### Table of minimum direct gap and effective hole mass for crystals that contain selenium

LDA calculations in PySCF gave the minimum direct gap and effective hole mass listed here for 9 crystals that contain selenium. Relaxation of the structures had been done with r2SCAN+D3(BJ), ahead of the calculations listed here.

```
crystal,structure,minimum direct gap (eV),hole mass (mₑ)
Pt4SeS7,P3m1,0.724,0.85
Hf2SeS3,Cm,0.768,0.28
Sn4Se5S3,Cm,0.854,1.09
Sb4Se3S3,Pmc2_1,0.912,0.74
W4Se5S3,P3m1,0.943,0.68
ScInSe3,P3m1,1.149,0.85
WMoSe4,Pmma,1.187,0.90
W4Se3S5,Pm,1.332,0.71
W2SeS3,Pm,1.627,0.67
```

At the top of the range in effective hole mass stood Sn4Se5S3 with 1.09 mₑ, and at the bottom Hf2SeS3 with 0.28 mₑ. Across these crystals, the minimum direct gap showed no clear dependence on the effective hole mass. W4Se5S3 and W2SeS3 had nearly the same effective hole mass (0.68 mₑ and 0.67 mₑ) but clearly different minimum direct gap: 0.943 eV against 1.627 eV.